# A look at density and volume per atom in crystals of space group I-4m2

What follows are the calculated density and volume per atom of 13 crystals of space group I-4m2. The method was PET-OMat-S, and the program was UPET. The mean atomic mass comes from the formula alone, not from the calculations.

| crystal | mean atomic mass (u) | density (g/cm³) | volume per atom (Å³) |
|---|---|---|---|
| InPtSn | 142.9 | 10.41 | 22.80 |
| TaSi | 104.5 | 10.32 | 16.82 |
| HfFePdSi2 | 79.4 | 9.01 | 14.63 |
| NbGa2Ru | 83.4 | 8.95 | 15.46 |
| Hf2WSiO8 | 58.1 | 7.92 | 12.17 |
| ErTaO4 | 68.7 | 7.73 | 14.75 |
| ZrFePdSi2 | 61.9 | 6.94 | 14.83 |
| Mg2NbBiN4 | 50.8 | 6.82 | 12.37 |
| GaIn2Bi3 | 154.4 | 6.72 | 38.16 |
| TiFePdSi2 | 53.3 | 6.22 | 14.21 |
| GaCu4AsO8 | 37.6 | 5.38 | 11.60 |
| MgZn2O3 | 33.8 | 4.55 | 12.34 |
| LiLaV2O7 | 32.7 | 4.44 | 12.23 |

The density is highest for InPtSn (10.41 g/cm³) and lowest for LiLaV2O7 (4.44 g/cm³). There is a clear tendency here. The density is usually higher when the mean atomic mass is higher. GaIn2Bi3 and HfFePdSi2 break the pattern. The mean atomic mass of GaIn2Bi3, 154.4 u, is higher than the 79.4 u of HfFePdSi2. Even so, its density is lower: 6.72 g/cm³ against 9.01 g/cm³. Heavier atoms alone do not make a crystal dense. In GaIn2Bi3, each atom claims 38.16 Å³, against 14.63 Å³ in HfFePdSi2. That extra space leaves GaIn2Bi3 with the lower density. Density is mean atomic mass over volume per atom, and here the volume wins. Among the crystals, 5 contain oxygen. Their mean density is 6.00 g/cm³, compared with 8.17 g/cm³ for the others.

Calculations like these cannot tell whether every one of these crystals can actually be made. Some of them exist only on paper.